### The maximum atomic spin moments of crystals that contain rubidium

For 10 crystals that contain rubidium, the maximum atomic spin moments were calculated with r2SCAN, using VASP 6.6.1. The table collects the results. All calculations start from structures that had been relaxed with PBE+U. The mean atomic mass in the table follows from the formula alone and needs no calculation.

| crystal | structure | mean atomic mass (u) | max. spin moment of an atom (μB) |
|---|---|---|---|
| RbNa2MnO3 | Pnma | 33.5 | 3.7 |
| RbCrFeF6 | Imma | 34.1 | 3.7 |
| RbVNiF6 | Imma | 34.3 | 1.8 |
| RbMnNiF6 | Imma | 34.8 | 3.8 |
| RbNi2F6 | C2/c | 35.2 | 2.1 |
| RbFeCuF5 | Imma | 37.5 | 3.9 |
| Rb3V2F9 | P6_3/mmc | 37.8 | 1.9 |
| Rb2InNiF6 | Fm-3m | 45.8 | 1.6 |
| RbNiSnO4 | Pnma | 46.7 | 1.9 |
| RbTlFeF6 | Imma | 51.1 | 4.2 |

No clear connection between the maximum atomic spin moment and the mean atomic mass appears among these crystals. The largest maximum atomic spin moment belongs to RbTlFeF6 (4.2 μB), the smallest maximum atomic spin moment to Rb2InNiF6 (1.6 μB). For the maximum atomic spin moment, the mean is 3.9 μB over the 3 crystals that contain iron and 2.4 μB over all others.